Mean nearest-neighbour distance, minimum direct gap and density of crystals that contain aluminium

For 14 crystals that contain aluminium I computed the mean nearest-neighbour distance, minimum direct gap and density with PBEsol. The calculations were carried out in GPAW 26.7.0, and the table summarizes the results. Unlike the other columns, the mean atomic mass is not a result of the calculations but is fixed by the formula.

```
crystal	mean nearest-neighbour distance (Å)	minimum direct gap (eV)	density (g/cm³)	mean atomic mass (u)
AlBiO4 (P3_221)	1.81	1.286	5.4	49.99
Al4CN2O (I-42m)	1.92	2.410	3.1	20.49
Al3InHg2Se8 (C2)	2.46	1.265	5.6	87.77
ScAlInN3 (P3m1)	2.17	2.207	5.9	38.13
LiAlS2 (R3m)	2.23	1.496	2.1	24.51
GaAlAs2 (Pm)	2.46	0.914	4.5	61.64
Al6As3P2N (P3m1)	2.28	0.165	3.2	38.55
Al3Sb2P (Cmc2_1)	2.47	1.339	3.8	59.24
Al2Te3 (R3)	2.58	0.736	4.7	87.35
Al4As3P (I-42m)	2.41	1.344	3.4	45.46
Al5InN6 (P4/mmm)	2.00	3.407	5.0	27.81
Al2CuAgTe4 (I-4)	2.60	1.058	5.4	91.97
Rb2KAlF6 (Fm-3m)	2.15	6.614	3.6	35.10
AlF3 (R-3c)	1.82	7.709	3.2	20.99
```

Of the crystals in the table, Al2CuAgTe4 has the largest mean nearest-neighbour distance, 2.60 Å, and AlBiO4 has the smallest, 1.81 Å. As a rule, though not without exception, a crystal with a higher mean atomic mass also has a larger mean nearest-neighbour distance here. This does not hold for AlBiO4 and LiAlS2. Although AlBiO4 has the higher mean atomic mass (49.99 u against 24.51 u), its mean nearest-neighbour distance (1.81 Å) is smaller than that of LiAlS2 (2.23 Å).